**Change in volume per atom and distance to the site's neighbours of point defects in crystals that contain oxygen**

What this table holds is the change in volume per atom and distance to the site's neighbours of 8 point defects in crystals that contain oxygen. None of it is measured: every value comes from SevenNet-l3i5+D3(BJ) calculations run in SevenNet.

```
crystal  crystal structure                      defect  change in volume (%)  mean distance to neighbours (Å)
SrHfO3              I4/mcm  Ni-doped, cell of 40 atoms                  −1.8                             1.99
ZrO2                Pca2_1                    12.5% Nb                  −1.3                             2.12
Be4TeO7              F-43m   B-doped, cell of 48 atoms                  −0.7                             1.50
BaTiO3                Amm2   F-doped, cell of 30 atoms                  −0.1                             2.15
LaYO3                P-3m1                     4.17% F                   0.4                             2.37
SiO2                rutile                     6.25% F                   0.6                             1.95
ZrGeO4              I4_1/a  Ti-doped, cell of 24 atoms                   0.7                             1.85
Sb2O5                 Cmcm   F-doped, cell of 42 atoms                   1.8                             2.31
```

As far as this table goes, the change in volume per atom and the distance to the site's neighbours have no clear connection. If you run down the column, F-doped Sb2O5 has the largest change in volume per atom at 1.8 %, and Ni-doped SrHfO3 has the smallest at −1.8 %.